Calculations with rev-vdW-DF2 in VASP supply the Fermi velocity, mean nearest-neighbour distance and formation energy of 9 crystals of space group P4mm that contain sulfur, and these values make up the table below.

```
crystal,mean Fermi velocity (×10⁵ m/s),mean nearest-neighbour distance (Å),formation energy (eV/atom)
Mn2SeS,2.624,2.272,-0.4670
Fe2SeS,2.726,2.194,-0.4566
Cr2SeS,2.370,2.331,-0.4307
ZnSnS2,4.254,2.510,-0.4009
Co2SeS,2.325,2.203,-0.3936
Ni2SeS,3.152,2.241,-0.3012
ZnGeS2,4.856,2.440,-0.2483
Cu2TeS,4.274,2.386,-0.1324
Cu2SeS,4.003,2.340,-0.1160
```

Of the crystals in the table, ZnGeS2 has the highest Fermi velocity, at 4.856 ×10⁵ m/s, and Co2SeS the lowest, at 2.325 ×10⁵ m/s. A general tendency may be observed here: the higher the Fermi velocity, the larger, as a rule, the mean nearest-neighbour distance. Consider, as a counterexample, Fe2SeS and Cr2SeS. The Fermi velocity is 2.726 ×10⁵ m/s for Fe2SeS and 2.370 ×10⁵ m/s for Cr2SeS, whereas the mean nearest-neighbour distance is 2.194 Å and 2.331 Å, so the mean nearest-neighbour distance of Fe2SeS is smaller despite its higher Fermi velocity. If we separate the 6 crystals that contain selenium from the rest, we find a mean Fermi velocity of 2.867 ×10⁵ m/s for them and of 4.461 ×10⁵ m/s for the others.